### Elastic constant C12, Drude plasma energy and entropy at 298 K of crystals that contain gold from calculation

Using VASP, we computed the elastic constant C12, Drude plasma energy and entropy at 298 K of 11 crystals that contain gold at the PBEsol level. The results are listed in the table.

```
crystal,structure,C12 (GPa),Drude plasma energy (eV),entropy at 298 K (J/(K·mol of atoms))
AuPd3,Cu3Au type,178.2,6.4,38
AuPt3,Cu3Au type,229.2,7.0,42
LuAu2,I4/mmm,113.8,5.2,47
Hf2Au,I4/mmm,92.2,3.8,46
Ag3Au,Cu3Au type,119.5,8.7,42
Au3Pd,Cu3Au type,171.5,7.2,43
AuPd,P4/mmm,139.2,6.6,40
InAgAu,half-Heusler,86.2,8.1,49
Li2AuSn,F-43m,58.7,6.7,34
Cu3Au,Cu3Au type,147.3,7.3,36
AuPt,P4/mmm,171.6,6.9,44
```

With a Drude plasma energy of 8.7 eV, Ag3Au stands at the upper end of the range, while Hf2Au, at 3.8 eV, marks the lower end. Across the crystals listed, the elastic constant C12 gives no reliable indication of the Drude plasma energy.